**Crystals that contain cobalt, calculated Young's modulus and density**

The table below lists the Young's modulus and density of 7 crystals that contain cobalt, calculated at the PBEsol level with VASP.

```
crystal           Young's modulus (GPa)  density (g/cm³)
CoRu2W (P4/mmm)                   443.6           14.148
CoRh (Cmcm)                       269.9           11.038
FeCo2Ni (P4/mmm)                  229.3            9.124
TiAlCoPt (Pmmm)                   212.1           10.043
AlCo2Ag (P4/mmm)                  179.9            8.368
Co2Sb (P4/nmm)                    146.0            9.613
CoAs (wurtzite)                    96.6            7.797
```

The highest density belongs to CoRu2W (14.148 g/cm³) and the lowest to CoAs (7.797 g/cm³). On the whole, crystals with a higher density also have a higher Young's modulus. TiAlCoPt and FeCo2Ni are an exception: the density of TiAlCoPt is higher (10.043 g/cm³ against 9.124 g/cm³), but its Young's modulus of 212.1 GPa is lower than that of FeCo2Ni (229.3 GPa).